All values in the table below are results of calculations with PBEsol in Quantum ESPRESSO 7.5. They give the distance to the site's neighbours and maximum gap near the Fermi level of 8 point defects in crystals that contain lithium.

| crystal | crystal structure | defect | mean distance to neighbours (Å) | max. gap near the Fermi level (eV) |
|---|---|---|---|---|
| Li2BeSiO4 | C222_1 | 6.25% F | 1.72 | 3.0 |
| LiNbF6 | R-3 | Ta-doped, cell of 32 atoms | 1.91 | 5.5 |
| LiH2N | I-4 | Zn-doped, cell of 32 atoms | 2.04 | 2.6 |
| Li4ZrTiO6 | C2 | 25% Mg | 2.09 | 3.4 |
| LiVO3 | R-3 | 25% Pb | 2.49 | 1.9 |
| Na4LiF5 | R-3m | Hg-doped, cell of 30 atoms | 2.50 | 3.0 |
| LiZnP | half-Heusler | 25% Ga | 2.52 | 0.9 |
| RbLiSe | P4/nmm | Pt-doped, cell of 24 atoms | 2.64 | 0.7 |

The largest distance to the site's neighbours in the table belongs to Pt-doped RbLiSe, with 2.64 Å, and the smallest to Li2BeSiO4 with 6.25% F, with 1.72 Å. A larger maximum gap near the Fermi level goes, as a rule, with a smaller distance to the site's neighbours. Of Li4ZrTiO6 with 25% Mg and Li2BeSiO4 with 6.25% F, it is Li4ZrTiO6 with 25% Mg that has the larger maximum gap near the Fermi level (3.4 eV, against 3.0 eV for Li2BeSiO4 with 6.25% F). Its distance to the site's neighbours, however, is larger: 2.09 Å against 1.72 Å.